# Point defects in crystals that contain cadmium: gap between filled and empty levels, defect formation energy and maximum shift of a host atom

Here we look at 9 point defects in crystals that contain cadmium. Their gap between filled and empty levels, defect formation energy and maximum shift of a host atom were calculated in the unnamed plane-wave code with r2SCAN+D3(BJ), and the table below shows the results.

| crystal | crystal structure | defect | gap between filled and empty levels (eV) | defect formation energy (eV) | max. shift of a host atom (Å) |
|---|---|---|---|---|---|
| MgZnCd2S4 | P3m1 | S vacancy (next to 1 Mg and 3 Zn), cell of 31 atoms | 1.6 | 4.496 | 0.8 |
| Zn7CdS8 | P3m1 | S vacancy (site 8 of 8), cell of 47 atoms | 1.7 | 3.801 | 0.8 |
| Zn3CdO4 | P3m1 | Zn-on-Cd antisite (site 2 of 2), cell of 48 atoms | 0.6 | -1.202 | 0.2 |
| Zn3CdHg3Te7 | R3m | Hg-on-Zn antisite (site 3 of 3), cell of 42 atoms | 0.4 | 0.622 | 0.2 |
| Zn4CdTeSe4 | R3m | Li interstitial, cell of 31 atoms | 0.0 | 0.177 | 0.2 |
| YInCdO4 | R3m | O interstitial, cell of 29 atoms | 1.5 | 0.469 | 1.8 |
| ZnCdSn2As4 | I-4 | Sn-on-As antisite, cell of 40 atoms | 0.0 | 1.323 | 0.2 |
| ZnCdC2O6 | R-3 | C vacancy, cell of 39 atoms | 0.0 | 10.051 | 0.2 |
| CdCl2 | R-3m | Cl interstitial, cell of 49 atoms | 1.1 | 3.786 | 1.9 |

If you plot the maximum shift of a host atom against the gap between filled and empty levels, most points follow a rising trend, so a larger gap between filled and empty levels usually means a larger maximum shift of a host atom. Not every pair follows the trend. Compare the S vacancy in Zn7CdS8 and the Cl interstitial in CdCl2: the gap between filled and empty levels is 1.7 eV for the S vacancy in Zn7CdS8 and 1.1 eV for the Cl interstitial in CdCl2, while the maximum shift of a host atom is 0.8 Å and 1.9 Å, so here the maximum shift of a host atom is smaller for the crystal whose gap between filled and empty levels is larger.

The defect energies are for neutral defects, with atoms exchanged with the pure elements.